The following table contains calculated values of the minimum direct gap and mean nearest-neighbour distance for 9 crystals that contain oxygen. The calculations were performed in VASP 6.6.1 with B3PW91.

| crystal | minimum direct gap (eV) | mean nearest-neighbour distance (Å) |
|---|---|---|
| LaSO (Cmce) | 3.608 | 2.286 |
| BaSiO3 (cubic perovskite) | 3.472 | 2.050 |
| SrO (rock salt) | 5.195 | 2.585 |
| SiPbO3 (cubic perovskite) | 4.688 | 2.010 |
| YAgO2 (R-3m) | 4.794 | 2.118 |
| SrO (zinc blende) | 5.072 | 2.427 |
| SrSiO3 (cubic perovskite) | 5.602 | 1.983 |
| HfSiO4 (I4_1/amd) | 7.844 | 1.705 |
| ScAgO2 (R-3m) | 4.545 | 2.090 |

No clear relation between mean nearest-neighbour distance and minimum direct gap is apparent in this table. The minimum direct gap ranges from 3.472 eV for BaSiO3 to 7.844 eV for HfSiO4.